This table holds calculated band gap and effective electron mass for 12 crystals that contain tellurium. The calculations used PBEsol+D3(BJ) as implemented in GPAW. Before these calculations, each structure was relaxed with r2SCAN+D3(BJ). The mean atomic mass is not a calculated result. It follows from the formula.

| crystal | structure | mean atomic mass (u) | band gap (eV) | electron mass (mₑ) |
|---|---|---|---|---|
| Bi3SbTe4S2 | Cm | 132 | 0.35 | 0.1 |
| Al8Te2Se3S3 | Cm | 50 | 1.03 | 0.4 |
| TeBr4 | I4_1/amd | 89 | 2.29 | 1.2 |
| In8Te2Se3S3 | Cm | 94 | 0.35 | 0.1 |
| Al2TeSe | P-6m2 | 65 | 0.87 | 0.5 |
| TeCl4 | I4_1/amd | 54 | 2.89 | 1.6 |
| Ga8Te2Se3S3 | Cm | 72 | 0.86 | 0.2 |
| TeI4 | I4_1/amd | 127 | 1.37 | 1.2 |
| TeBr2 | rutile | 96 | 0.67 | 0.4 |
| GaSb3Te2SeS3 | Cm | 87 | 0.36 | 0.3 |
| BiTeI | P3m1 | 154 | 1.18 | 0.3 |
| Ga4TeSeS2 | Cm | 69 | 0.93 | 0.2 |

- Down the group, in the series TeCl4 2.89 eV, TeBr4 2.29 eV, TeI4 1.37 eV, the band gap decreases step by step.
- A larger effective electron mass mostly goes with a larger band gap in this table.
- Al2TeSe has a larger effective electron mass than BiTeI (0.5 mₑ against 0.3 mₑ). Its band gap is nevertheless smaller: 0.87 eV against 1.18 eV.
- Mean band gap: 0.65 eV for the 6 crystals that contain sulfur, 1.54 eV for the rest.

The results do not establish that every crystal can be made. Some of them exist only on paper.